The formation energy and volume per atom of 9 crystals of space group P3m1 that contain carbon have been calculated with PET-OMAD-S, using UPET. The results are collected in the following table.

| crystal | formation energy (eV/atom) | volume per atom (Å³) |
|---|---|---|
| Al2CuGeC | 0.256 | 14.5 |
| HfNb3Si2C6 | 0.017 | 13.1 |
| Si5SnC6 | -0.005 | 11.2 |
| TiSiGeC | -0.011 | 15.8 |
| ZrMoC2 | -0.033 | 13.2 |
| Zr3Nb3C4 | -0.588 | 14.3 |
| TaNbC | -0.601 | 13.7 |
| Hf3Nb3C4 | -0.602 | 14.0 |
| Ti3Nb3C4 | -0.613 | 12.6 |

The values show no evident connection between the formation energy and the volume per atom.